# The ionisation energy, mean nearest-neighbour distance and minimum direct gap of films that contain arsenic

The following table contains the ionisation energy, mean nearest-neighbour distance and minimum direct gap of 8 films that contain arsenic. These values were obtained by calculation with PBEsol, run in GPAW.

```
crystal,crystal structure,film,ionisation energy (eV),mean nearest-neighbour distance (Å),minimum direct gap (eV)
In3SbAs2(100),I-4m2,6.6 Å,4.708,2.669,0.69
In3As2P(100),Imm2,8.5 Å,5.018,2.557,0.99
Ga3In2As5(100),C2,13.8 Å,4.722,2.520,0.85
BaZnAsF(100),P4/nmm,8.4 Å,3.620,2.503,0.95
Ga4InAs5(100),I-4,18.2 Å,4.952,2.498,0.89
Ga2AsCl(100),Pmn2_1,4.0 Å,5.269,2.422,1.37
Al5As3P2(100),Imm2,5.9 Å,5.425,2.384,0.48
Al3As2P(010),Cc,6.0 Å,5.373,2.380,0.18
```

A lower ionisation energy was usually found in the crystals whose mean nearest-neighbour distance was larger. Compared with BaZnAsF(100), In3As2P(100) had a larger mean nearest-neighbour distance, 2.557 Å against 2.503 Å, and yet a higher ionisation energy, 5.018 eV against 3.620 eV, contrary to the tendency.